# Point defects in crystals that contain carbon: distance to the site's neighbours and density of states near the Fermi level

Each row of the table is one of 11 point defects in crystals that contain carbon. The columns hold distance to the site's neighbours and density of states near the Fermi level. These were obtained from calculations with r2SCAN in the unnamed plane-wave code.

```
crystal     crystal structure                      defect  mean distance to neighbours (Å)  DOS within 0.4 eV of the Fermi level (states/eV per atom)
Si5Ge3SnC3                 Cm   P-doped, cell of 24 atoms                           2.2894                                                      0.135
TiC                 rock salt  Hf-doped, cell of 32 atoms                           2.2209                                                      0.136
Hf3Nb2C5                 R-3m                    11.1% Sc                           2.3221                                                      0.262
NbSiC2                   P3m1  Mo-doped, cell of 32 atoms                           2.0156                                                      0.291
Zr3NbC2N2                R-3m   W-doped, cell of 32 atoms                           2.2365                                                      0.297
VGaC2                    P3m1  Hg-doped, cell of 32 atoms                           2.5653                                                      0.341
Hf2Ti3CN4                R-3m   V-doped, cell of 40 atoms                           2.1548                                                      0.365
Ti7CN6                   R-3m                    4.76% Zr                           2.1962                                                      0.381
Ga2Mo2C              P6_3/mmc                       25% V                           2.0253                                                      0.451
ZrHfC                  Pmn2_1  Na-doped, cell of 24 atoms                           2.4377                                                      0.607
Mo2C                    P-31m   N-doped, cell of 27 atoms                           2.0945                                                      0.645
```

In this table, the density of states near the Fermi level and the distance to the site's neighbours show no clear relation. For N-doped Mo2C, the density of states near the Fermi level is 0.645 states/eV per atom. No other crystal in the table reaches this value. At the other end, P-doped Si5Ge3SnC3 has the lowest density of states near the Fermi level, 0.135 states/eV per atom.